**Calculated shear modulus and elastic constant C44 of crystals that contain barium**

Below, the shear modulus and elastic constant C44 are listed for 14 crystals that contain barium. These values were obtained from calculations with SevenNet-0 in SevenNet.

```
crystal            structure  shear modulus (GPa)  C44 (GPa)
BaAuSi2Ge               I4mm                12.83       14.8
BaMnIrAs2              I-4m2                20.92       17.2
BaSrPb2O6             P4/mmm                41.98       18.8
BaF2                fluorite                26.28       26.4
Ba3Y2O5F2             I4/mmm                37.18       28.7
Ba2NbBiO6             P4/mmm                49.87       33.7
Ba3Sn2O7              I4/mmm                56.71       47.2
BaZrO2F2                 R3m                25.64       54.8
BaSrNb2O6              Fm-3m                72.24       57.5
BaRu2PbO6             P4/mmm                38.68       58.4
BaTaO3      cubic perovskite                78.24       63.2
Ba3Zr2TaO9            P4/mmm                80.93       69.6
BaSrHfSnO6            P4/nmm                89.69       81.6
BaSr2Hf3O9             P-3m1                94.31      104.2
```

A tendency can be seen for the elastic constant C44 to be higher where the shear modulus is higher. This does not hold for BaSrPb2O6 and BaZrO2F2. The shear modulus of BaSrPb2O6 is higher (41.98 GPa against 25.64 GPa), but its elastic constant C44 is lower, at 18.8 GPa against 54.8 GPa. The shear modulus is highest for BaSr2Hf3O9 (94.31 GPa) and lowest for BaAuSi2Ge (12.83 GPa). For the 11 crystals that contain oxygen, the mean shear modulus is 60.50 GPa. For the remaining ones, it is 20.01 GPa.